This table holds calculated minimum direct gap, mean nearest-neighbour distance and effective electron mass for 10 crystals of space group C2/m. The calculations used PBE and were run in VASP. Mean atomic mass comes from the chemical formula, not from the calculations.

| crystal | minimum direct gap (eV) | mean nearest-neighbour distance (Å) | electron mass (mₑ) | mean atomic mass (u) |
|---|---|---|---|---|
| Al4SiO8 | 4.5 | 1.779 | 0.39 | 20 |
| Y2ScAl2N5 | 1.5 | 2.105 | 0.33 | 35 |
| AlGa2Cu3O6 | 1.2 | 1.905 | 0.51 | 38 |
| LuYSi2O7 | 4.9 | 1.750 | 0.49 | 39 |
| NaScSn2O6 | 2.0 | 2.042 | 0.38 | 40 |
| Ag2CO3 | 0.5 | 1.699 | 0.55 | 46 |
| LaNbSn2O6 | 2.1 | 2.099 | 0.41 | 57 |
| SnPbO3 | 1.6 | 2.161 | 0.36 | 75 |
| Ag2IBr | 0.9 | 2.896 | 0.18 | 106 |
| LiAu7O4 | 0.4 | 2.010 | 1.69 | 121 |

Where the mean nearest-neighbour distance is larger, the effective electron mass is mostly smaller. Compare LiAu7O4 with LuYSi2O7. The mean nearest-neighbour distance is 2.010 Å for LiAu7O4 and 1.750 Å for LuYSi2O7. The effective electron mass is 1.69 mₑ for LiAu7O4 and 0.49 mₑ for LuYSi2O7, so LiAu7O4 has the larger effective electron mass despite its larger mean nearest-neighbour distance. NaScSn2O6 and LiAu7O4 are close in mean nearest-neighbour distance (2.042 Å, 2.010 Å) but not in effective electron mass (0.38 mₑ, 1.69 mₑ).